Results for crystals with the rock-salt structure: minimum direct gap and volume per atom

This table gives calculated values of the minimum direct gap and volume per atom for 10 crystals with the rock-salt structure. All calculations were carried out with r2SCAN+D3(BJ) in GPAW.

| crystal | minimum direct gap (eV) | volume per atom (Å³) |
|---|---|---|
| KI | 4.7 | 43.1 |
| RbBr | 5.0 | 40.4 |
| RbCl | 5.6 | 35.1 |
| LiI | 5.3 | 26.5 |
| CaSe | 3.5 | 25.7 |
| NaBr | 5.1 | 25.6 |
| LiCl | 7.5 | 16.3 |
| MgO | 5.8 | 9.2 |
| AlN | 6.6 | 8.2 |
| BN | 6.5 | 5.3 |

Crystals with a larger minimum direct gap tend to have a smaller volume per atom, although the trend is not perfect. The trend does not hold everywhere. Compare RbBr and CaSe, with a minimum direct gap of 5.0 eV and 3.5 eV respectively. Although RbBr has the larger minimum direct gap, its volume per atom of 40.4 Å³ is larger than the 25.7 Å³ found for CaSe. The same is true of RbCl and NaBr. With a minimum direct gap of 5.6 eV, RbCl sits above NaBr at 5.1 eV, yet the volume per atom of RbCl (35.1 Å³) is larger than that of NaBr (25.6 Å³). Of the crystals in the table, KI has the largest volume per atom (43.1 Å³) and BN the smallest volume per atom (5.3 Å³).